The band gaps of crystals of space group P4/mmm that contain oxygen

The table lists the calculated band gaps of 10 crystals of space group P4/mmm that contain oxygen, obtained at the HSE06@PBE level with GPAW. The structures used here had first been relaxed with PBEsol. The mean atomic mass in the table was not a result of the calculations. It followed directly from the chemical formula.

| crystal | band gap (eV) | mean atomic mass (u) |
|---|---|---|
| Ba2SeO | 2.825 | 92.41 |
| Sr2ZrPbO6 | 1.933 | 56.97 |
| Ba2TaInO6 | 2.290 | 66.64 |
| KLuSn2O6 | 3.101 | 54.75 |
| Ca2SeO | 3.563 | 43.78 |
| Sr2SeO | 3.424 | 67.55 |
| BaCaSn2O6 | 3.036 | 51.08 |
| MgSnBi2O6 | 1.834 | 65.70 |
| InPb2SbO6 | 1.945 | 74.70 |
| CaHf2PbO6 | 4.417 | 70.03 |

In this table, the band gap and the mean atomic mass showed no clear relation to each other. The series Ca2SeO 3.563 eV, Sr2SeO 3.424 eV, Ba2SeO 2.825 eV replaced one element by the next one down its group, and the band gap dropped with each step. No crystal in the table exceeded the band gap of CaHf2PbO6, which came to 4.417 eV, and none fell below the 1.834 eV of MgSnBi2O6. For the 3 crystals that contain calcium, the average band gap was 3.672 eV. The remaining crystals averaged 2.479 eV.